The following table gives calculated values for 12 crystals of space group I-42m: the density, formation energy and mean nearest-neighbour distance, obtained with PET-OMAD-S in UPET. The mean atomic mass in the table is fixed by the formula of each crystal, so no calculation is needed for it.

| crystal | density (g/cm³) | formation energy (eV/atom) | mean atomic mass (u) | mean nearest-neighbour distance (Å) |
|---|---|---|---|---|
| Ge4SnPb3 | 6.9 | 0.213 | 128.9 | 2.69 |
| SiSn7 | 7.0 | 0.057 | 107.4 | 2.87 |
| CdCu2GeTe4 | 6.1 | -0.121 | 102.8 | 2.59 |
| Na2CdSnTe4 | 5.5 | -0.499 | 98.4 | 2.96 |
| Cu2ZnSnSe4 | 5.8 | -0.365 | 78.4 | 2.42 |
| ZrHf3S8 | 6.1 | -1.378 | 73.6 | 2.48 |
| Si3Ge4Sn | 4.5 | 0.038 | 61.7 | 2.43 |
| Cu3SbS4 | 4.8 | -0.264 | 55.1 | 2.29 |
| Zn2InCuS4 | 4.5 | -0.666 | 54.7 | 2.31 |
| Al2CuAgS4 | 3.8 | -0.771 | 44.2 | 2.30 |
| SrLi2GeS4 | 3.1 | -1.287 | 37.8 | 2.38 |
| Si5GeC2 | 3.3 | 0.217 | 29.6 | 2.06 |

As a tendency, a higher mean atomic mass goes with a larger mean nearest-neighbour distance. A few crystals may depart from it. The trend does not hold for Cu3SbS4 and SrLi2GeS4. Although Cu3SbS4 has the higher mean atomic mass, 55.1 u compared with 37.8 u, its mean nearest-neighbour distance of 2.29 Å is smaller than that of SrLi2GeS4, 2.38 Å. Another case is Ge4SnPb3 against Na2CdSnTe4. With 128.9 u, Ge4SnPb3 has a higher mean atomic mass than Na2CdSnTe4, which has 98.4 u. Even so, the mean nearest-neighbour distance of Ge4SnPb3, 2.69 Å, is smaller than that of Na2CdSnTe4, 2.96 Å. The largest mean nearest-neighbour distance belongs to Na2CdSnTe4, at 2.96 Å. The smallest mean nearest-neighbour distance belongs to Si5GeC2, at 2.06 Å.